## Values of minimum optical phonon frequency, shear modulus and bulk modulus for crystals that contain carbon

Listed are 13 crystals that contain carbon with their minimum optical phonon frequency, shear modulus and bulk modulus, each calculated with SevenNet-0 in SevenNet 0.13.0.

| crystal | structure | min. optical phonon at Γ (cm⁻¹) | shear modulus (GPa) | bulk modulus (GPa) |
|---|---|---|---|---|
| Nb2VCN2 | P-3m1 | 84.5 | 76 | 300.6 |
| TaNb3V2C6 | C2/m | 78.2 | 101 | 296.0 |
| Hf2TaWC4 | C2/m | 68.0 | 109 | 290.1 |
| Ti4WCN4 | Imm2 | 57.0 | 106 | 277.8 |
| Hf3VC4 | Pm-3m | 114.5 | 147 | 260.8 |
| Ti5SnC6 | C2/m | 119.3 | 127 | 235.1 |
| NbSi6C7 | R3m | 74.2 | 103 | 204.7 |
| Nb4BP2C | P-3m1 | 87.0 | 71 | 201.7 |
| Ti4V2CN | P-3m1 | 46.4 | 47 | 154.5 |
| HgSnCO | R3m | 43.1 | 40 | 109.1 |
| LaNbInC | P6_3mc | 38.1 | 32 | 78.6 |
| Si8Ge5C | R3m | 45.0 | 33 | 76.0 |
| In2CS | R3m | 65.3 | 28 | 73.7 |

The minimum optical phonon frequency and the shear modulus tend to increase together across the table. The tendency does not hold for Nb4BP2C and Hf2TaWC4: the minimum optical phonon frequency of Nb4BP2C is higher (87.0 cm⁻¹ against 68.0 cm⁻¹), but its shear modulus, 71 GPa, is lower than that of Hf2TaWC4, 109 GPa. The minimum optical phonon frequency of Ti5SnC6, 119.3 cm⁻¹, is the highest in the table, and that of LaNbInC, 38.1 cm⁻¹, is the lowest.